### Crystals that contain manganese compared by density, mean nearest-neighbour distance and net spin moment per atom

The table below lists the density, mean nearest-neighbour distance and net spin moment per atom of 9 crystals that contain manganese, all calculated with PBEsol in VASP.

```
crystal     structure  density (g/cm³)  mean nearest-neighbour distance (Å)  net moment per atom (μB)
Mn2Fe3           C2/m             8.60                               2.3865                      1.61
Na2MnCoO4       I-4m2             4.81                               1.9355                      0.51
MnCuP           P-62m             7.29                               2.2641                      0.50
MnFeCo2Ni4      P-4m2             9.04                               2.4510                      1.34
MnCrInCu         P4mm             7.90                               2.6270                      1.73
Mg2TiMnO6      P4/mmm             3.94                               1.9884                      0.30
MnNiSi           Pnma             6.83                               2.2968                      0.90
MnFePd9Pt        P3m1            12.20                               2.6907                      0.82
Rb2MnF4        I4/mmm             4.11                               2.2899                      0.00
```

Going up in mean nearest-neighbour distance, the density mostly goes up as well: a larger mean nearest-neighbour distance tends to come with a higher density. MnCrInCu doesn't fit that tendency. Its mean nearest-neighbour distance is larger than that of Mn2Fe3 (2.6270 Å against 2.3865 Å), yet its density is lower (7.90 g/cm³ against 8.60 g/cm³).